Computed work function and density of states near the Fermi level across films that contain silicon

In this experiment the work function and density of states near the Fermi level of 10 films that contain silicon were computed with revPBE, and SIESTA 5.4.2 was used for all runs. The table collects the results. Structural relaxation was not part of these runs. It had been done before, with PBE.

```
crystal            crystal structure                     film  work function (eV)  DOS within 0.2 eV of the Fermi level (states/eV per atom)
NiSi(100)                       Pnma                    7.8 Å                 4.6                                                      0.558
Ti2SiTe6(010)                   C2/m                    5.4 Å                 4.6                                                      0.879
PdPtSi2(010)                  Pmc2_1                   12.2 Å                 4.5                                                      0.443
NiPtSiGe(010)                 Pmc2_1                   18.0 Å                 4.4                                                      0.408
TaVWSi6(001)                       –   13 Å, V at the surface                 4.1                                                      0.554
TaIrSi2(010)                  Pmn2_1                   11.2 Å                 4.0                                                      0.627
TaNbWSi6(001)                      –  13 Å, Nb at the surface                 3.7                                                      0.533
ZrTaW2Si4(010)                     –  10 Å, Ta at the surface                 3.7                                                      0.863
Zr3PtRuW2Si2(010)                  –  12 Å, Pt at the surface                 3.6                                                      0.707
HfTaWSi6(001)                      –  13 Å, Hf at the surface                 3.1                                                      0.422
```

For this set of crystals, knowing the density of states near the Fermi level says little about the work function. Splitting the table into the 5 crystals that contain tungsten and the rest gives mean work function values of 3.6 eV and 4.4 eV.